Formation energy, volume per atom and maximum atomic spin moment calculated for crystals of four elements

In this example, 7 crystals of four elements are compared. Their formation energy, volume per atom and maximum atomic spin moment were calculated with PBE+U, using VASP 6.6.1.

```
crystal      structure  formation energy (eV/atom)  volume per atom (Å³)  max. spin moment of an atom (μB)
Rb2Zn2Ni4O7   P4_2/mnm                      −1.301                 13.38                              1.76
K2Na6Ni5O10         Cm                      −1.322                 14.32                              1.73
K3Na3CoO4       P6_3mc                      −1.373                 16.84                              2.62
CaVCo3O8          R-3m                      −1.894                 11.78                              0.00
VFeBO4            Pnma                      −2.380                 10.36                              3.74
Rb2Mn3SnF12       R-3m                      −2.964                 18.70                              4.67
LuY2Mn3O9       P6_3cm                      −3.083                 12.60                              3.85
```

As a rule, crystals with a higher formation energy are seen to have a smaller maximum atomic spin moment, although there are exceptions. An exception to this tendency is formed by Rb2Zn2Ni4O7 and CaVCo3O8. The formation energy of Rb2Zn2Ni4O7 is higher (−1.301 eV/atom against −1.894 eV/atom), yet its maximum atomic spin moment (1.76 μB) is larger than that of CaVCo3O8 (0.00 μB). The formation energy ranges from −3.083 eV/atom for LuY2Mn3O9 to −1.301 eV/atom for Rb2Zn2Ni4O7.